## A comparison of density and mean nearest-neighbour distance across crystals that contain osmium

This table collects calculated density and mean nearest-neighbour distance for 7 crystals that contain osmium. The calculations were carried out in GPAW with WC.

```
crystal           density (g/cm³)  mean nearest-neighbour distance (Å)
OsRe3 (Pm-3n)               21.18                                2.521
Nb3Os (Pm-3n)               11.65                                2.632
OsMo3 (Pm-3n)               13.10                                2.548
HfOs (CsCl type)            18.14                                2.799
OsPbAsP (P3m1)               8.83                                2.422
OsTeSe (Pmn2_1)             10.73                                2.508
OsAs2 (Pnnm)                11.13                                2.444
```

Of the crystals in the table, HfOs has the largest mean nearest-neighbour distance (2.799 Å) and OsPbAsP has the smallest mean nearest-neighbour distance (2.422 Å). In most cases a larger mean nearest-neighbour distance goes with a higher density. Nb3Os goes against this. Its mean nearest-neighbour distance is larger than that of OsRe3 (2.632 Å against 2.521 Å), yet its density is lower (11.65 g/cm³ against 21.18 g/cm³). OsRe3 (mean nearest-neighbour distance 2.521 Å) and OsTeSe (mean nearest-neighbour distance 2.508 Å) are nearly identical in mean nearest-neighbour distance but not in density, which is 21.18 g/cm³ and 10.73 g/cm³ respectively.